Band gap and minimum optical phonon frequency for a set of crystals of three elements

The band gap and minimum optical phonon frequency given here for 12 crystals of three elements are calculated values, obtained with PBE+D3(BJ) in VASP 6.6.1.

```
crystal  structure  band gap (eV)  min. optical phonon at Γ (cm⁻¹)
KNbCl6       F-43m          2.059                           -27.13
GaSbAs2       P3m1          0.000                            18.35
Al2SeS       P-3m1          1.221                            23.80
ReMoSe4      P-6m2          0.000                            30.58
In2SbAs       P3m1          0.000                            31.11
Zn2AsI        P3m1          0.315                            32.03
ZrPtSe4      P-3m1          0.000                            34.19
ZnCdSe2       P3m1          0.706                            35.37
ZrSnS4        P2/m          0.000                            40.29
InSbS3         R3m          0.751                            51.36
AlBiO3         R3m          2.490                           107.17
WMoO4           Cm          0.801                           190.98
```

For the 3 crystals that contain arsenic, the mean band gap amounts to 0.105 eV. For all others it is 0.892 eV. The minimum optical phonon frequency and the band gap vary largely independently of each other in the table. In the table, negative phonon frequencies denote imaginary frequencies, which indicate that the structure is not stable in this form.